Runs in the unnamed plane-wave code with r2SCAN gave the gap between filled and empty levels and maximum shift of a host atom of the 13 oxygen vacancies in crystals that contain oxygen listed in the table.

```
crystal     crystal structure                                               defect  gap between filled and empty levels (eV)  max. shift of a host atom (Å)
ZnHgO2                   P3m1            O vacancy (1-fold site), cell of 35 atoms                                      0.65                          0.463
SrTiO3       cubic perovskite                          O vacancy, cell of 39 atoms                                      0.00                          0.106
MgZnGe4O10               Amm2            O vacancy (site 6 of 6), cell of 47 atoms                                      2.35                          0.782
MnSnO3                    R-3                          O vacancy, cell of 39 atoms                                      1.45                          0.264
Ti3GeO8                  C2/m            O vacancy (site 1 of 3), cell of 47 atoms                                      1.29                          0.311
HfTiGe2O8                Immm  O vacancy (next to 2 Ge and 1 Ti), cell of 35 atoms                                      0.74                          0.396
Mg14Ge5O24               Pbam            O vacancy (site 3 of 9), cell of 85 atoms                                      3.08                          0.192
Cu2O                    Pn-3m                          O vacancy, cell of 23 atoms                                      1.16                          0.328
ThHf2O6                 P-31m                          O vacancy, cell of 26 atoms                                      1.43                          0.075
ZrTi3O8                    P2            O vacancy (site 1 of 4), cell of 23 atoms                                      0.56                          0.090
In2SiGeO7                  Cm            O vacancy (site 4 of 5), cell of 32 atoms                                      2.03                          0.215
Li3AsO4                Pmn2_1            O vacancy (site 1 of 3), cell of 31 atoms                                      4.12                          0.292
Hf2TiVO8                   Cm   O vacancy (next to 2 Hf and 1 V), cell of 35 atoms                                      0.45                          0.230
```

At the top of the range for gap between filled and empty levels stood the O vacancy in Li3AsO4 with 4.12 eV, and at the bottom stood the O vacancy in SrTiO3 with 0.00 eV. Across these crystals, the maximum shift of a host atom showed no clear dependence on the gap between filled and empty levels.